### Table of mean nearest-neighbour distance and surface energy for films that contain mercury

The table lists the mean nearest-neighbour distance and surface energy of 16 films that contain mercury. All values were calculated with MACE-MPA-0+D3(BJ) in MACE.

```
crystal	crystal structure	film	mean nearest-neighbour distance (Å)	surface energy (J/m²)
MgHgO2(11-20)	P3m1	8.4 Å	2.029	0.724
BaHgO2(11-20)	R-3m	6.3 Å	2.143	0.572
K2HgO2(100)	I4/mmm	7.8 Å	2.206	0.554
Cd3Hg2SeS4(11-20)	R3m	6.4 Å	2.526	0.465
CdHgSeS(11-20)	R3m	6.4 Å	2.548	0.412
ZnHgSeS(11-20)	P3m1	8.3 Å	2.396	0.401
ZnHgS2(11-20)	R3m	4.0 Å	2.341	0.383
Hg5SeS4(100)	I-4m2	6.3 Å	2.539	0.368
ZnHg2SeS2(11-20)	P3m1	6.2 Å	2.451	0.362
HgS(110)	zinc blende	10.4 Å	2.530	0.357
MgHgTeSe(11-20)	R3m	9.0 Å	2.648	0.339
HgCdSe2(11-20)	P3m1	4.4 Å	2.613	0.309
Cd4HgTe5(100)	Imm2	9.4 Å	2.796	0.305
CdHgTeSe(11-20)	R3m	9.1 Å	2.686	0.296
ZnHg4Te5(100)	I-4m2	9.3 Å	2.744	0.277
HgTe(100)	zinc blende	9.2 Å	2.789	0.255
```

The mean nearest-neighbour distance ranges from 2.029 Å for MgHgO2(11-20) to 2.796 Å for Cd4HgTe5(100). Crystals with a larger mean nearest-neighbour distance mostly have a lower surface energy. CdHgSeS(11-20) and ZnHg2SeS2(11-20) go against this trend. CdHgSeS(11-20) has the larger mean nearest-neighbour distance of the two, 2.548 Å against 2.451 Å. Yet its surface energy is higher: 0.412 J/m² against 0.362 J/m².